## Crystals of three elements: minimum direct gaps

For 10 crystals of three elements, minimum direct gaps were calculated with rSCAN, using VASP 6.6.1. The table gives the results. Before these calculations, all structures had been relaxed with r2SCAN. The mean atomic mass is not a calculated result. It follows from the formula.

| crystal | structure | minimum direct gap (eV) | mean atomic mass (u) |
|---|---|---|---|
| K3BiCl6 | Fm-3m | 4.5 | 54 |
| Li3TaO4 | Pmn2_1 | 6.2 | 33 |
| Ge2SiN4 | P2_1/m | 3.5 | 33 |
| TaNbSe5 | Pmm2 | 0.9 | 96 |
| Ba3In2O6 | I4/mmm | 1.9 | 67 |
| MgSnAs2 | I-42d | 0.9 | 73 |
| HfSiO4 | I4_1/amd | 6.4 | 45 |
| YTeCl | P6_3mc | 2.5 | 84 |
| Ga3AlAs4 | P3m1 | 1.0 | 67 |
| ZrTi3O8 | P-4m2 | 2.6 | 30 |

Crystals with a larger minimum direct gap mostly have a lower mean atomic mass. HfSiO4 and ZrTi3O8 go against this. HfSiO4 has the larger minimum direct gap (6.4 eV against 2.6 eV), yet its mean atomic mass is higher: 45 u against 30 u. Also against the tendency: YTeCl has a larger minimum direct gap than Ga3AlAs4 (2.5 eV and 1.0 eV), while its mean atomic mass is higher (84 u and 67 u).